### Formation energies across crystals of 5 elements

The rows hold 11 crystals of 5 elements. Their formation energies are calculated values, obtained with PBE+D3(BJ) in VASP. Mean atomic masses follow from the formulas. They are not results of the calculations.

| crystal | formation energy (eV/atom) | mean atomic mass (u) |
|---|---|---|
| Pt4Sn4Te7SeS8 (P3m1) | -0.30 | 103 |
| Ga6In6Te5SeS6 (P31m) | -0.39 | 84 |
| Al2Ga2Te2SeS (P3m1) | -0.42 | 70 |
| W3MoTe2Se3S3 (Pm) | -0.57 | 103 |
| WMo3Te2Se3S3 (Pm) | -0.65 | 88 |
| NbMo3Te3Se2S3 (Pm) | -0.67 | 85 |
| TaWMo2Se3S5 (Pm) | -0.89 | 79 |
| Li2TaNbN2Cl2 (P-6m2) | -0.97 | 48 |
| ZrTaNbPtS8 (P2/m) | -1.01 | 68 |
| Hf2TiSnSe4S4 (Cm) | -1.13 | 81 |
| VWMo2TeO7 (Cm) | -1.69 | 56 |

The highest formation energy belongs to Pt4Sn4Te7SeS8 (-0.30 eV/atom), and the lowest formation energy to VWMo2TeO7 (-1.69 eV/atom). Sort the rows by formation energy, and the mean atomic mass mostly rises along with it. Exceptions exist. Take Al2Ga2Te2SeS: its formation energy, -0.42 eV/atom, is higher than that of NbMo3Te3Se2S3, -0.67 eV/atom. Yet its mean atomic mass, 70 u, is lower than that of NbMo3Te3Se2S3, 85 u. Averaged over the 8 crystals that contain selenium, the formation energy is -0.63 eV/atom. Over all other crystals it is -1.22 eV/atom. Not every crystal here is known to be makeable. Calculations of this kind cannot tell, and some exist only on paper.